# The formation energy, lattice parameter c and lattice parameter b of crystals of space group P2_1/m that contain nitrogen

The table lists 9 crystals of space group P2_1/m that contain nitrogen with their formation energy, lattice parameter c and lattice parameter b. All values were calculated with PET-OMat-S in UPET.

| crystal | formation energy (eV/atom) | c (Å) | b (Å) |
|---|---|---|---|
| Sn3P2N2 | 0.282 | 9.6254 | 3.951 |
| Ge3P2N2 | 0.191 | 8.9896 | 3.632 |
| HfSn2N4 | −0.356 | 8.8416 | 3.489 |
| Si3P2N2 | −0.384 | 8.4648 | 3.474 |
| GeSn2N4 | 0.170 | 8.7112 | 3.335 |
| Sc3InN4 | −1.392 | 10.6970 | 3.238 |
| Sc2AlN3 | −1.658 | 7.5895 | 3.100 |
| Nb2CrMoN2 | −0.691 | 7.5614 | 3.091 |
| Si2GeN4 | −0.801 | 7.8254 | 2.983 |

In general, a larger lattice parameter b goes with a larger lattice parameter c. Compare HfSn2N4 with Sc3InN4. The lattice parameter b is 3.489 Å for HfSn2N4 and 3.238 Å for Sc3InN4. The lattice parameter c is 8.8416 Å for HfSn2N4 and 10.6970 Å for Sc3InN4, so it is smaller for the crystal with the larger lattice parameter b.

Down the group, the lattice parameter c rises without a break: Si3P2N2 8.4648 Å, Ge3P2N2 8.9896 Å, Sn3P2N2 9.6254 Å. The largest lattice parameter c belongs to Sc3InN4, at 10.6970 Å. The smallest belongs to Nb2CrMoN2, at 7.5614 Å.